# Crystals of space group C222 that contain oxygen and their lattice parameter a, density and lattice parameter b

This table gives lattice parameter a, density and lattice parameter b for 11 crystals of space group C222 that contain oxygen. The values are not measured. They were calculated with PET-OMat-S, using UPET.

```
crystal	a (Å)	density (g/cm³)	b (Å)
Hf2NbMoO8	5.693	6.63	10.398
Hf3VO8	5.587	7.32	10.356
ZrHfGe2O8	5.449	5.91	10.281
ScNb2VO8	5.600	4.27	10.157
HfTi2WO8	5.550	6.27	10.076
ZrSi2O6	5.185	2.58	9.991
HfSi2O6	5.203	3.54	9.908
ZrHfSi2O8	5.305	5.41	9.894
TiSi2O6	5.177	2.30	9.505
HfNb3O8	5.800	6.23	9.270
TaNb3O8	5.775	6.51	8.963
```

The table shows a tendency for the density to increase with the lattice parameter a. Some crystals do not fit this tendency. The tendency does not hold for HfNb3O8 and Hf3VO8. For HfNb3O8, the lattice parameter a is 5.800 Å and the density is 6.23 g/cm³. For Hf3VO8, they are 5.587 Å and 7.32 g/cm³. So HfNb3O8 has the larger lattice parameter a but the lower density. Likewise, ScNb2VO8 does not follow the tendency when set against ZrHfGe2O8. With 5.600 Å, ScNb2VO8 has the larger lattice parameter a, while ZrHfGe2O8 has 5.449 Å. The density of ScNb2VO8, however, is lower: 4.27 g/cm³, where ZrHfGe2O8 has 5.91 g/cm³. Consider the series TiSi2O6 5.177 Å, ZrSi2O6 5.185 Å, HfSi2O6 5.203 Å. One element is replaced by the next one down the same group, and each time the lattice parameter a increases. The lattice parameter a of Hf3VO8 is 5.587 Å and that of ScNb2VO8 is 5.600 Å, almost the same. Their densities, 7.32 g/cm³ and 4.27 g/cm³, differ clearly. Of all crystals in the table, HfNb3O8 has the largest lattice parameter a and TiSi2O6 the smallest.